## A table of defect formation energy, outward shift of the neighbours and maximum shift of a host atom for point defects in crystals that contain arsenic

This table summarizes defect formation energy, outward shift of the neighbours and maximum shift of a host atom of 9 point defects in crystals that contain arsenic, as computed at the r2SCAN+D3(BJ)-ATM level with the unnamed plane-wave code.

| crystal | crystal structure | defect | defect formation energy (eV) | mean outward shift of neighbours (Å) | max. shift of a host atom (Å) |
|---|---|---|---|---|---|
| Ga2AsP | Pm | P vacancy (site 2 of 3), cell of 23 atoms | 3.641 | −0.1 | 0.325 |
| GaInAs2 | R3m | In vacancy, cell of 27 atoms | 3.450 | −0.3 | 0.450 |
| AlGaInAs3 | Cm | As vacancy (next to 2 Al and 2 In), cell of 35 atoms | 3.297 | −0.2 | 0.544 |
| Al2In2AsP3 | Amm2 | As-on-Al antisite (next to 4 P), cell of 32 atoms | 2.959 | 0.1 | 0.171 |
| AlIn5As6 | Cm | As-on-In antisite (site 1 of 5), cell of 36 atoms | 2.151 | 0.0 | 0.021 |
| Ga3InSb3As | Amm2 | Sb vacancy (next to 2 Ga and 2 In), cell of 31 atoms | 1.597 | −0.5 | 0.795 |
| MgBe2As2 | P-3m1 | Be vacancy, cell of 44 atoms | 1.371 | 0.0 | 0.114 |
| In8As5N3 | I-4m2 | N vacancy (site 1 of 2), cell of 31 atoms | 0.614 | 0.1 | 0.163 |
| Al3Ga3Sb5As | Cm | As-on-Sb antisite (site 3 of 5), cell of 24 atoms | −0.553 | −0.1 | 0.149 |

With 0.795 Å, the maximum shift of a host atom of the Sb vacancy in Ga3InSb3As is the largest in the set. At the other end, the As-on-In antisite in AlIn5As6 has 0.021 Å. The data show a tendency for maximum shift of a host atom to be smaller where outward shift of the neighbours is larger. Compared with the As-on-In antisite in AlIn5As6, the As-on-Al antisite in Al2In2AsP3 has a larger outward shift of the neighbours (0.1 Å versus 0.0 Å) and yet a larger maximum shift of a host atom (0.171 Å versus 0.021 Å). On average, maximum shift of a host atom is 0.453 Å for the 5 crystals that contain gallium and 0.117 Å for the rest. Defect energies are for neutral defects, with atoms exchanged with the pure elements.